Listed are 9 point defects in crystals that contain nitrogen with their gap between filled and empty levels and substitution energy, as calculated with PBEsol in GPAW.

| crystal | crystal structure | defect | gap between filled and empty levels (eV) | substitution energy (eV) |
|---|---|---|---|---|
| ZrWN2 | P-6 | Ti-doped, cell of 36 atoms | 0.0 | 0.12 |
| Ge3N4 | P6_3/m | Au-doped, cell of 42 atoms | 0.3 | 6.72 |
| GaN | Cmc2_1 | Al-doped, +1.2% biaxial strain in the (11-20) plane, cell of 32 atoms | 1.9 | -1.84 |
| Sc3InN4 | Pmmm | Al-doped, cell of 32 atoms | 0.6 | -2.55 |
| BN | zinc blende | As-doped, cell of 54 atoms | 3.0 | 9.84 |
| Al2B3N5 | Cm | Ge-doped, cell of 30 atoms | 0.0 | 4.32 |
| ScAl2InN4 | I-4 | Sn-doped, −1% biaxial strain in the (001) plane, cell of 32 atoms | 0.0 | 1.30 |
| ScAl3In2N6 | P3m1 | Sn-doped, cell of 36 atoms | 0.0 | 0.39 |
| SiGeN2O | Cc | F-doped, cell of 30 atoms | 0.5 | 1.39 |

Crystals that contain aluminium, 3 in number, average a gap between filled and empty levels of 0.0 eV, the others 1.1 eV. The table shows no clear relation between substitution energy and gap between filled and empty levels.